The effective electron mass and effective hole mass shown below were not measured but calculated, with PBE+D3 in PySCF 2.15.1, for 6 crystals that contain aluminium. Before these calculations, the crystal structures had already been relaxed with a different method, PBEsol. One column needs no calculation at all: the mean atomic mass comes straight from the formula of each crystal.

```
crystal,structure,electron mass (mₑ),hole mass (mₑ),mean atomic mass (u)
Al2Ga3InN6,P3m1,0.19,0.59,38.50
AlP,zinc blende,0.32,0.35,28.98
Al2Ga3InP6,P3m1,0.39,0.32,46.98
AlAs,zinc blende,0.43,0.24,50.95
Al2SbAs,P-4m2,0.15,0.20,62.66
Al2GaIn3As6,P-4m2,0.04,0.08,76.47
```

The mean atomic mass and the effective hole mass generally move in opposite directions here: where the mean atomic mass is higher, the effective hole mass is usually smaller. We should not expect the rule to hold for every pair. For Al2Ga3InN6 and AlP, the mean atomic mass values are 38.50 u and 28.98 u, so Al2Ga3InN6 has the higher one, but the effective hole mass values are 0.59 mₑ and 0.35 mₑ, and the effective hole mass of Al2Ga3InN6 is larger. Among the crystals listed, 3 contain arsenic. Their effective hole mass averages 0.17 mₑ, compared with 0.42 mₑ for the others.